Here we collect calculated values of the surface energy and mean nearest-neighbour distance for 18 films with (11-20) faces. Every value comes from PET-OMat-S calculations run in UPET 0.3.1.

```
crystal             crystal structure    film  surface energy (J/m²)  mean nearest-neighbour distance (Å)
MnCo(11-20)                   WC type   8.5 Å                  2.775                                 2.42
Pt(11-20)                         hcp   4.1 Å                  1.786                                 2.63
NiCuRu2(11-20)                   R-3m   7.8 Å                  2.258                                 2.50
RuW(11-20)                       R-3m   6.9 Å                  2.675                                 2.64
K2Ge2CS(11-20)                   P3m1   5.2 Å                 -0.174                                 2.42
Zn5Se4S(11-20)                    R3m   4.0 Å                  0.237                                 2.36
AlCuAg2(11-20)                   P3m1   7.1 Å                  0.997                                 2.57
ZnBeSe2(11-20)                   P3m1   3.9 Å                  0.206                                 2.22
CdPbTeS(11-20)                    R3m   4.2 Å                  0.075                                 2.63
TaSiC2(11-20)                     R3m   8.0 Å                  1.881                                 1.91
Ti3Pt3SiGe2(11-20)               P3m1   8.4 Å                  1.868                                 2.51
ScIn3C3(11-20)                  P-6m2   3.8 Å                  0.368                                 2.21
Al(11-20)                         hcp   9.9 Å                  0.880                                 2.75
Al2Ga2SbAs3(11-20)                R3m  10.4 Å                  0.548                                 2.50
KBrO3(11-20)                      R3m  18.1 Å                  0.093                                 1.91
MoC(11-20)                    WC type  10.2 Å                  3.449                                 2.13
MoP(11-20)                    WC type   4.8 Å                  2.166                                 2.39
Al2Ga3Sb5(11-20)                  R3m   6.6 Å                  0.498                                 2.68
```

The surface energy hardly separates TaSiC2(11-20) (1.881 J/m²) from Ti3Pt3SiGe2(11-20) (1.868 J/m²). The mean nearest-neighbour distance, by contrast, does: 1.91 Å against 2.51 Å. In this table there is no clear relation between the surface energy and the mean nearest-neighbour distance.